For 8 sulfur vacancies, the density of states near the Fermi level, outward shift of the neighbours and maximum shift of a host atom given here were obtained from GFN1-xTB calculations carried out with tblite.

```
crystal     crystal structure                                                     defect  DOS within 0.4 eV of the Fermi level (states/eV per atom)  mean outward shift of neighbours (Å)  max. shift of a host atom (Å)
TaW3SeS7                 P3m1                  S vacancy (site 2 of 7), cell of 35 atoms                                                       0.26                                -0.110                           0.12
WS3                      Imma                  S vacancy (3-fold site), cell of 31 atoms                                                       0.48                                 0.103                           0.28
NbMoS4                    R3m                  S vacancy (site 3 of 4), cell of 23 atoms                                                       0.59                                -0.094                           0.14
TaW3S8                   Pmm2                  S vacancy (site 4 of 4), cell of 23 atoms                                                       0.26                                -0.068                           0.08
NbWS4                       –  S vacancy (next to 2 Nb and 1 W), sheet, cell of 35 atoms                                                       0.51                                -0.108                           0.23
NbW2MoS8                 P3m1                  S vacancy (site 8 of 8), cell of 35 atoms                                                       0.31                                -0.118                           0.14
TaMo3Se2S6                 Pm                  S vacancy (site 5 of 6), cell of 23 atoms                                                       0.37                                -0.128                           0.18
TaW2MoS8                P-6m2                  S vacancy (site 3 of 4), cell of 35 atoms                                                       0.24                                -0.101                           0.12
```

At one end of the range stands the S vacancy in NbMoS4, whose density of states near the Fermi level of 0.59 states/eV per atom is the highest in the table, and at the other end the S vacancy in TaW2MoS8, with 0.24 states/eV per atom. There is a general tendency for the density of states near the Fermi level to be higher in crystals whose maximum shift of a host atom is larger. This is not without exceptions. The S vacancy in WS3, whose maximum shift of a host atom of 0.28 Å is larger than that of the S vacancy in NbMoS4 (0.14 Å), has a density of states near the Fermi level of 0.48 states/eV per atom, which is lower than the 0.59 states/eV per atom of the S vacancy in NbMoS4. Averaged over the 4 entries that contain tantalum, the density of states near the Fermi level is 0.28 states/eV per atom, compared with 0.47 states/eV per atom for the rest.